Crystals of space group I-4m2 and their computed density, minimum direct gap, formation energy and volume per atom

These are my r2SCAN results from GPAW 26.7.0 for 16 crystals of space group I-4m2, listing the density, minimum direct gap, formation energy and volume per atom of each.

```json
[
  {"crystal": "ScTaO4", "density (g/cm³)": 6.1, "minimum direct gap (eV)": 3.52, "formation energy (eV/atom)": -3.4501, "volume per atom (Å³)": 13.15},
  {"crystal": "ScNbSi2O8", "density (g/cm³)": 4.3, "minimum direct gap (eV)": 3.55, "formation energy (eV/atom)": -3.1125, "volume per atom (Å³)": 10.42},
  {"crystal": "MgZn2O3", "density (g/cm³)": 4.8, "minimum direct gap (eV)": 1.97, "formation energy (eV/atom)": -2.0271, "volume per atom (Å³)": 11.79},
  {"crystal": "CaZn2O3", "density (g/cm³)": 4.5, "minimum direct gap (eV)": 1.96, "formation energy (eV/atom)": -2.0226, "volume per atom (Å³)": 13.42},
  {"crystal": "LuSc2AlN4", "density (g/cm³)": 6.4, "minimum direct gap (eV)": 0.65, "formation energy (eV/atom)": -1.7968, "volume per atom (Å³)": 11.28},
  {"crystal": "Lu2ScInN4", "density (g/cm³)": 9.2, "minimum direct gap (eV)": 1.06, "formation energy (eV/atom)": -1.5230, "volume per atom (Å³)": 12.73},
  {"crystal": "Y2ScInN4", "density (g/cm³)": 6.1, "minimum direct gap (eV)": 1.24, "formation energy (eV/atom)": -1.4644, "volume per atom (Å³)": 13.37},
  {"crystal": "HfBN2Cl", "density (g/cm³)": 6.2, "minimum direct gap (eV)": 3.60, "formation energy (eV/atom)": -1.3541, "volume per atom (Å³)": 13.50},
  {"crystal": "TiBN2Cl", "density (g/cm³)": 3.4, "minimum direct gap (eV)": 1.64, "formation energy (eV/atom)": -1.0042, "volume per atom (Å³)": 12.04},
  {"crystal": "YScIn2N4", "density (g/cm³)": 6.8, "minimum direct gap (eV)": 1.73, "formation energy (eV/atom)": -0.9561, "volume per atom (Å³)": 12.87},
  {"crystal": "ZnCd2SeS2", "density (g/cm³)": 4.9, "minimum direct gap (eV)": 1.47, "formation energy (eV/atom)": -0.8306, "volume per atom (Å³)": 24.24},
  {"crystal": "Al2InAsP2", "density (g/cm³)": 3.7, "minimum direct gap (eV)": 2.14, "formation energy (eV/atom)": -0.5839, "volume per atom (Å³)": 22.96},
  {"crystal": "SnBN2Cl", "density (g/cm³)": 4.8, "minimum direct gap (eV)": 1.86, "formation energy (eV/atom)": -0.3302, "volume per atom (Å³)": 13.41},
  {"crystal": "In3SbP2", "density (g/cm³)": 5.1, "minimum direct gap (eV)": 0.33, "formation energy (eV/atom)": -0.2923, "volume per atom (Å³)": 28.51},
  {"crystal": "Ga2BSbAs2", "density (g/cm³)": 5.5, "minimum direct gap (eV)": 0.41, "formation energy (eV/atom)": -0.0143, "volume per atom (Å³)": 21.35},
  {"crystal": "B3Sb2As", "density (g/cm³)": 5.9, "minimum direct gap (eV)": 0.91, "formation energy (eV/atom)": 0.2154, "volume per atom (Å³)": 16.50}
]
```

As a rough trend, the entries with a larger volume per atom also have a higher formation energy. It doesn't hold for every pair. For CaZn2O3 I get a volume per atom of 13.42 Å³ and a formation energy of -2.0226 eV/atom, for TiBN2Cl a volume per atom of 12.04 Å³ and a formation energy of -1.0042 eV/atom, so CaZn2O3 has the larger volume per atom but its formation energy is lower.

ScTaO4 and LuSc2AlN4 break the trend as well. ScTaO4 has the larger volume per atom of the two (13.15 Å³ vs. 11.28 Å³), but its formation energy of -3.4501 eV/atom is lower than the -1.7968 eV/atom I get for LuSc2AlN4. Of all the entries, In3SbP2 comes out with the largest volume per atom (28.51 Å³), while the smallest volume per atom belongs to ScNbSi2O8 (10.42 Å³). Averaged over the 3 crystals that contain antimony, the volume per atom is 22.12 Å³. For the rest it is 14.24 Å³. The volume per atom of CaZn2O3 (13.42 Å³) is very close to that of SnBN2Cl (13.41 Å³). Their formation energy is not: I get -2.0226 eV/atom and -0.3302 eV/atom.